Results for crystals that contain aluminium: density and mean nearest-neighbour distance

We calculated density and mean nearest-neighbour distance for 8 crystals that contain aluminium. The method was optB88-vdW and the program was CP2K 2026.2. The results are collected in the table below. Unlike the other columns, the mean atomic mass was not computed. It is simply read off from the formula.

```
crystal     structure  mean atomic mass (u)  density (g/cm³)  mean nearest-neighbour distance (Å)
AlPt            P2_13                   111             12.3                                2.628
Hf6AlSiC4       P-6m2                    98             11.0                                2.363
AlAg3      Cu3Au type                    88              8.4                                2.910
AlRh        CsCl type                    65              7.9                                2.603
Al2O3             R3m                    20              3.7                                1.878
Ti3AlSi2     P6_3/mmc                    38              3.6                                2.549
AlGa3P4         P-43m                    45              3.6                                2.383
K2NaAlF6        Fm-3m                    24              3.0                                2.078
```

Sorting the rows by mean nearest-neighbour distance reveals a pattern. Crystals whose mean nearest-neighbour distance is larger tend to have a mean atomic mass that is higher, though not in every case. Not every pair fits. Compare AlRh (mean nearest-neighbour distance 2.603 Å, mean atomic mass 65 u) with Hf6AlSiC4 (mean nearest-neighbour distance 2.363 Å, mean atomic mass 98 u). The mean nearest-neighbour distance is larger for AlRh, and yet the mean atomic mass is lower. A useful pair is AlPt and AlRh. Their mean nearest-neighbour distance is almost equal (2.628 Å and 2.603 Å), but the mean atomic mass is 111 u for AlPt and 65 u for AlRh.